We calculated the maximum gap near the Fermi level and maximum atomic spin moment of 17 point defects in crystals that contain oxygen with HSE03. The runs were done in the unnamed plane-wave code. The table shows the results. The crystal structures were relaxed beforehand with a different method, r2SCAN.

| crystal | crystal structure | defect | max. gap near the Fermi level (eV) | max. spin moment of an atom (μB) |
|---|---|---|---|---|
| Ba2LaNbO6 | C2/m | La vacancy, cell of 39 atoms | 2.269 | 0.617 |
| CaZnC2O6 | R-3 | B-doped, cell of 40 atoms | 5.085 | 0.203 |
| LuAsO4 | I4_1/amd | Lu vacancy, cell of 47 atoms | 4.787 | 0.309 |
| Na2LiRh3O6 | C2/m | Rh-on-Na antisite, cell of 36 atoms | 1.751 | 1.453 |
| GeSnO4 | Cmmm | V-doped, cell of 24 atoms | 2.965 | 0.807 |
| Zr3Hf3N4O6 | Cm | 16.7% V | 2.429 | 0.843 |
| Ba2LaTaO6 | R-3 | Ta interstitial, cell of 31 atoms | 2.523 | 0.178 |
| Zn3CdO4 | P3m1 | Cd vacancy (site 2 of 2), cell of 47 atoms | 0.891 | 0.491 |
| La2Ti2O7 | Fd-3m | Nb-doped, cell of 44 atoms | 3.502 | 0.623 |
| BiSb3Br4O4 | – | Sn-doped, sheet, cell of 24 atoms | 0.862 | 0.173 |
| MgZn3Cd2O6 | Cm | Cd vacancy (site 2 of 2), cell of 35 atoms | 1.374 | 0.478 |
| Mg2Al3GaO8 | R-3m | Al vacancy, cell of 27 atoms | 3.750 | 0.469 |
| Mg3AlGaO6 | R3m | Ga vacancy, cell of 43 atoms | 2.987 | 0.672 |
| Mg2ZnCdO4 | P4/mmm | F interstitial, cell of 33 atoms | 1.951 | 0.159 |
| MoPbO4 | I4_1/a | O vacancy, cell of 23 atoms | 1.444 | 0.744 |
| Ba2ZrSnO6 | Fm-3m | Nb-doped, cell of 40 atoms | 4.105 | 0.373 |
| CsBe2BO3F2 | R32 | P-doped, cell of 36 atoms | 2.587 | 0.204 |

The maximum atomic spin moment ranges from 0.159 μB for the F interstitial in Mg2ZnCdO4 to 1.453 μB for the Rh-on-Na antisite in Na2LiRh3O6. Knowing the maximum gap near the Fermi level does not help to predict the maximum atomic spin moment in this set.